### Calculated minimum direct gap and ionisation energy for films with (100) faces

The following table gives minimum direct gap and ionisation energy for 14 films with (100) faces, as calculated by SIESTA at the WC level. Before the property calculations, each structure was relaxed with PBEsol.

\begin{tabular}{lrrrr}
\hline
crystal & crystal structure & film & minimum direct gap (eV) & ionisation energy (eV) \\
\hline
BaCa2As2(100) & Cmc2\_1 & 4.6 Å & 1.18 & 2.64 \\
BaCdAsF(100) & P4/nmm & 6.6 Å & 0.93 & 3.40 \\
Si5C(100) & Imm2 & 3.5 Å & 1.37 & 5.08 \\
BiSbSe3(100) & Pnma & 11.6 Å & 1.04 & 5.26 \\
Cd3Te2Se(100) & Imm2 & 9.0 Å & 1.60 & 5.46 \\
ZnO(100) & P4\_2/mnm & 8.3 Å & 1.39 & 5.48 \\
HfTiO4(100) & C2/m & 15.0 Å & 2.13 & 5.78 \\
Ga2InN3(100) & Cmc2\_1 & 5.0 Å & 1.21 & 5.89 \\
LiSiNO(100) & Pca2\_1 & 13.0 Å & 3.77 & 6.04 \\
MgSiO3(100) & C2/m & 5.2 Å & 2.87 & 6.39 \\
AlInO3(100) & C2/m & 6.3 Å & 2.62 & 6.84 \\
Al2O3(100) & C2/m & 5.7 Å & 4.23 & 7.14 \\
Mg3Br4F2(100) & I4/mmm & 15.4 Å & 3.63 & 7.21 \\
GaPO4(100) & I-4 & 7.4 Å & 3.20 & 8.53 \\
\hline
\end{tabular}

- Minimum direct gap and ionisation energy tend to rise together across the table.
- One exception: minimum direct gap is 1.60 eV for Cd3Te2Se(100) and 1.21 eV for Ga2InN3(100), while ionisation energy is 5.46 eV for Cd3Te2Se(100) and 5.89 eV for Ga2InN3(100), so the ionisation energy of Cd3Te2Se(100) is lower despite its larger minimum direct gap.
- Of all entries, Al2O3(100) has the largest minimum direct gap, at 4.23 eV, and BaCdAsF(100) the smallest, at 0.93 eV.